Table of surface energy and work function, films that contain oxygen

The following table contains the surface energy and work function of 16 films that contain oxygen. All values are calculated, using PBEsol in GPAW 26.7.0.

| crystal | crystal structure | film | surface energy (J/m²) | work function (eV) |
|---|---|---|---|---|
| ZnCuO2(110) | Pmma | 5.9 Å | 0.4 | 5.0 |
| Na4IrO4(001) | I4/m | 4.7 Å | 0.5 | 3.1 |
| TiVO4(010) | Cmmm | 9.8 Å | 0.5 | 5.3 |
| AgO(101) | P4_2/mmc | 11.1 Å | 0.5 | 5.5 |
| Mo2As2O(0001) | R-3m | 12.6 Å | 0.7 | 4.8 |
| HfTa2O6(100) | I4/mmm | 3.5 Å | 0.9 | 3.2 |
| TiCoO3(0001) | R-3 | 13.8 Å | 0.9 | 4.8 |
| NbFeO4(100) | Cmmm | 6.5 Å | 1.0 | 5.9 |
| TaNb3O8(010) | Cmmm | 7.0 Å | 1.1 | 4.0 |
| MoO2(100) | P4_2/mnm | 9.2 Å | 1.4 | 4.7 |
| CoAgO2(11-20) | P6_3/mmc | 7.1 Å | 1.6 | 4.5 |
| V2O3(0001) | R-3c | 4.7 Å | 1.9 | 3.2 |
| IrWO4(100) | Cmmm | 9.8 Å | 1.9 | 5.5 |
| WO3(11-20) | P6/mmm | 4.9 Å | 2.0 | 5.8 |
| Ti2O(11-20) | CdI2 type | 5.9 Å | 2.4 | 3.2 |
| Ti2CO(11-20) | R-3m | 4.5 Å | 3.0 | 3.4 |

Within this set, the work function shows no evident dependence on the surface energy. The work function ranges from 3.1 eV for Na4IrO4(001) to 5.9 eV for NbFeO4(100).